The table lists the density of states near the Fermi level, change in volume per atom and distance to the site's neighbours of 15 point defects in crystals that contain silver, calculated with PBE in VASP.

\begin{tabular}{lrrrrr}
\hline
crystal & crystal structure & defect & DOS within 0.4 eV of the Fermi level (states/eV per atom) & change in volume (\%) & mean distance to neighbours (Å) \\
\hline
Al2AgPd & Heusler & 6.25\% Si & 0.235 & 0.22 & 2.728 \\
Mg2CuAgSb2 & R3m & Mn-doped, cell of 24 atoms & 0.240 & 0.53 & 2.754 \\
Ta2Ag2Te3S3 & Amm2 & 16.7\% As & 0.257 & 0.44 & 2.709 \\
ZnAg2 & I4/mmm & Au-doped, cell of 27 atoms & 0.266 & 0.98 & 2.859 \\
Cu5AgSn2 & Pmm2 & 12.5\% Ga & 0.274 & -1.47 & 2.757 \\
CuAg2Sn & Pmm2 & 6.25\% Au & 0.281 & 0.04 & 2.938 \\
Al6CoAg3 & P3m1 & Ge-doped, cell of 30 atoms & 0.289 & 0.84 & 2.360 \\
AgAu & R-3m & 25\% Zn & 0.295 & -2.04 & 2.912 \\
Li3Ag5 & P3m1 & 5\% Zn & 0.307 & -0.68 & 2.889 \\
Al2Cu2Ag & R3m & Ga-doped, cell of 35 atoms & 0.319 & 0.18 & 2.789 \\
SrAg2Si2 & I4/mmm & Sn-doped, cell of 25 atoms & 0.320 & 2.73 & 2.602 \\
SrAg5 & P6/mmm & 16.7\% K & 0.364 & 0.09 & 3.591 \\
AlNiAg & I4mm & Zn-doped, cell of 27 atoms & 0.383 & 1.35 & 2.636 \\
Zn5Ni4Ag & P4/mmm & 25\% Fe & 0.454 & 1.02 & 2.648 \\
Al2Ni3Ag3 & Pmm2 & 25\% Cd & 0.615 & 2.86 & 2.756 \\
\hline
\end{tabular}

SrAg5 with 16.7% K has the largest distance to the site's neighbours, 3.591 Å, and Ge-doped Al6CoAg3 the smallest, 2.360 Å. Distance to the site's neighbours and change in volume per atom tend to move in opposite directions, a larger distance to the site's neighbours mostly paired with a smaller change in volume per atom. Against this tendency, Al2Ni3Ag3 with 25% Cd has a larger distance to the site's neighbours than Ge-doped Al6CoAg3 (2.756 Å against 2.360 Å) and yet a larger change in volume per atom (2.86 % against 0.84 %).